# The elastic constant C12 and Debye temperature of crystals that contain lithium

The following table lists 10 crystals that contain lithium together with their elastic constant C12 and Debye temperature, values that were obtained from PBEsol calculations carried out in the unnamed code.

| crystal | structure | C12 (GPa) | elastic Debye temperature (K) |
|---|---|---|---|
| Li2PbF6 | P321 | 32 | 258.82 |
| LiInSe2 | I4_1/amd | 24 | 274.56 |
| LiSbSe2 | I4_1/amd | 27 | 283.83 |
| LiLuRhSb | F-43m | 87 | 313.16 |
| LiYRhSb | F-43m | 79 | 347.75 |
| LiScRhSb | F-43m | 94 | 387.11 |
| Li2HfF6 | P-31m | 30 | 401.48 |
| Li2NbF6 | P-31m | 34 | 447.15 |
| Li2ZrF6 | P-31m | 30 | 470.12 |
| LiTaO3 | cubic perovskite | 74 | 591.80 |

For the crystals considered here, knowing the elastic constant C12 says little about the Debye temperature, as no consistent relation between them can be seen. Of all the crystals listed, LiTaO3 shows the highest Debye temperature (591.80 K), while the lowest Debye temperature belongs to Li2PbF6 (258.82 K). Calculations like these leave open whether all of the crystals can be produced, and a number of them have so far existed only on paper.